The table lists the band gap, minimum optical phonon frequency, volume per atom and maximum zone-centre phonon frequency without LO shift of 14 crystals that contain tin, calculated with PBE in VASP.

| crystal | band gap (eV) | min. optical phonon at Γ (cm⁻¹) | volume per atom (Å³) | max. phonon at Γ, no LO shift (cm⁻¹) |
|---|---|---|---|---|
| SrSnS3 (P6_3mc) | 0.2 | -127 | 26.575 | 341 |
| Sn3SeS2 (P-3m1) | 0.0 | -46 | 25.922 | 217 |
| K2SnCl6 (Fm-3m) | 2.5 | -42 | 29.791 | 292 |
| HfSnTe2Se2 (C2) | 0.4 | 21 | 38.396 | 226 |
| CsSn4As3 (P4/mmm) | 0.0 | 25 | 34.198 | 146 |
| Ba2MnSnO6 (P-3m1) | 1.6 | 50 | 15.878 | 601 |
| InAuSn2 (P-3m1) | 0.0 | 52 | 27.586 | 124 |
| CuAuSnSb (P3m1) | 0.0 | 69 | 21.832 | 186 |
| Ba3ZrSn2O9 (P4/mmm) | 1.2 | 70 | 14.770 | 683 |
| Hf2SiSnO8 (Cmm2) | 2.7 | 83 | 11.419 | 790 |
| GeSn4C3 (P-43m) | 0.0 | 90 | 19.412 | 499 |
| Pd3Sn (Cu3Au type) | 0.0 | 104 | 16.474 | 190 |
| HfSn3O8 (P2) | 2.0 | 119 | 12.397 | 709 |
| Mg2SiSnO6 (R3) | 3.4 | 189 | 10.290 | 675 |

Where the maximum zone-centre phonon frequency without LO shift is higher, the band gap is mostly larger too. For Ba3ZrSn2O9 and K2SnCl6 the order is different: Ba3ZrSn2O9 has the higher maximum zone-centre phonon frequency without LO shift (683 cm⁻¹ versus 292 cm⁻¹), while its band gap (1.2 eV) is smaller than that of K2SnCl6 (2.5 eV). Another exception is GeSn4C3. Although it has a higher maximum zone-centre phonon frequency without LO shift than HfSnTe2Se2 (499 cm⁻¹ compared with 226 cm⁻¹), its band gap of 0.0 eV is smaller than the 0.4 eV found for HfSnTe2Se2. Any negative phonon frequency below represents an imaginary mode. A structure with such a mode is not stable in its present form.